Calculated density, volume per atom and band gap of crystals of space group R-3m that contain oxygen

Listed here are 8 crystals of space group R-3m that contain oxygen with their density, volume per atom and band gap. The values were calculated with SCAN, using VASP. The column of mean atomic mass is fixed by the formula of each crystal and is not a computed result.

```json
[
  {"crystal": "LiAlO2", "density (g/cm³)": 3.45, "volume per atom (Å³)": 7.94, "mean atomic mass (u)": 16.5, "band gap (eV)": 7.51},
  {"crystal": "LiLaO2", "density (g/cm³)": 4.17, "volume per atom (Å³)": 17.70, "mean atomic mass (u)": 44.5, "band gap (eV)": 3.53},
  {"crystal": "AlCuO2", "density (g/cm³)": 5.17, "volume per atom (Å³)": 9.84, "mean atomic mass (u)": 30.6, "band gap (eV)": 2.25},
  {"crystal": "LiInO2", "density (g/cm³)": 5.89, "volume per atom (Å³)": 10.84, "mean atomic mass (u)": 38.4, "band gap (eV)": 2.94},
  {"crystal": "GaCuO2", "density (g/cm³)": 6.28, "volume per atom (Å³)": 10.92, "mean atomic mass (u)": 41.3, "band gap (eV)": 1.24},
  {"crystal": "InCuO2", "density (g/cm³)": 6.39, "volume per atom (Å³)": 13.67, "mean atomic mass (u)": 52.6, "band gap (eV)": 0.66},
  {"crystal": "RbBiO2", "density (g/cm³)": 7.32, "volume per atom (Å³)": 18.52, "mean atomic mass (u)": 81.6, "band gap (eV)": 0.93},
  {"crystal": "CoPtO2", "density (g/cm³)": 11.72, "volume per atom (Å³)": 10.13, "mean atomic mass (u)": 71.5, "band gap (eV)": 0.00}
]
```

In this table the largest volume per atom belongs to RbBiO2 (18.52 Å³) and the smallest to LiAlO2 (7.94 Å³). As a rule, though not without exceptions, the crystals whose mean atomic mass is higher also have the larger volume per atom. The tendency does not hold for CoPtO2 and LiLaO2. With a mean atomic mass of 71.5 u, CoPtO2 exceeds LiLaO2 (44.5 u), while its volume per atom of 10.13 Å³ is smaller than the 17.70 Å³ of LiLaO2. Descending a group in one element gives the series AlCuO2 9.84 Å³, GaCuO2 10.92 Å³, InCuO2 13.67 Å³, and the volume per atom rises at every step.